**Values of maximum gap near the Fermi level, distance to the site's neighbours and change in volume per atom in point defects in crystals that contain gallium**

Below are calculated maximum gap near the Fermi level, distance to the site's neighbours and change in volume per atom for 10 point defects in crystals that contain gallium. The values come from HSE06 calculations run in VASP.

```
crystal        crystal structure                      defect  max. gap near the Fermi level (eV)  mean distance to neighbours (Å)  change in volume (%)
GaInO3                  P6_3/mmc                      25% Al                                 3.3                            1.890                -1.626
GaN                    rock salt                    6.25% Co                                 2.1                            2.049                -1.118
GaP                  zinc blende   B-doped, cell of 54 atoms                                 2.3                            2.079                -1.929
YGaO3                     P6_3cm  Pb-doped, cell of 30 atoms                                 1.7                            2.257                 4.104
InGaZnO4                     R3m  Sb-doped, cell of 28 atoms                                 1.7                            2.274                 1.838
Sc2GaIn2N5                   R3m                       20% C                                 0.3                            2.343                 2.462
AgGaS2                     I-42d                      25% In                                 2.1                            2.460                 3.468
Ga2CuAgTe2Se2                 C2                      10% Zn                                 1.1                            2.548                -0.556
GaCuTe2                    I-42d  Ag-doped, cell of 40 atoms                                 1.4                            2.749                 1.116
Ga2Te5                      I4/m  Pb-doped, cell of 56 atoms                                 0.6                            2.989                 1.325
```

The maximum gap near the Fermi level ranges from 0.3 eV for Sc2GaIn2N5 with 20% C to 3.3 eV for GaInO3 with 25% Al. Maximum gap near the Fermi level and distance to the site's neighbours mostly move in opposite directions in this set. Ag-doped GaCuTe2 has a larger maximum gap near the Fermi level than Sc2GaIn2N5 with 20% C, 1.4 eV against 0.3 eV, but a larger distance to the site's neighbours, 2.749 Å against 2.343 Å. This runs against the trend. The 3 crystals that contain tellurium have a mean maximum gap near the Fermi level of 1.0 eV. For the others, the mean is 1.9 eV.